This exercise uses calculated data for 8 point defects in crystals that contain sulfur. The table gives distance to the site's neighbours and change in volume per atom, obtained with PBE in VASP.

```
crystal	crystal structure	defect	mean distance to neighbours (Å)	change in volume (%)
Ba2S3	I4_1md	25% Y	2.8222	-7.5
ZnS	R3m	P-doped, cell of 32 atoms	2.3380	0.2
Cu2SnS3	Cc	8.33% Hg	2.5917	3.0
Cu3AsS4	Pmn2_1	Co-doped, cell of 32 atoms	2.2041	0.2
LiScS2	P3m1	Cl-doped, cell of 36 atoms	2.5842	-0.7
TiSnS4	Imma	Zr-doped, cell of 36 atoms	2.5667	-0.3
Cd2HgSeS2	P3m1	Bi-doped, cell of 24 atoms	2.8584	2.3
ZnHgTeS	R3m	25% As	2.4938	-3.3
```

Plotting the distance to the site's neighbours against the change in volume per atom would give a scattered picture. In this table the two show no clear connection. Of all the crystals, Bi-doped Cd2HgSeS2 has the largest distance to the site's neighbours, with 2.8584 Å. At the other end stands Co-doped Cu3AsS4, with 2.2041 Å.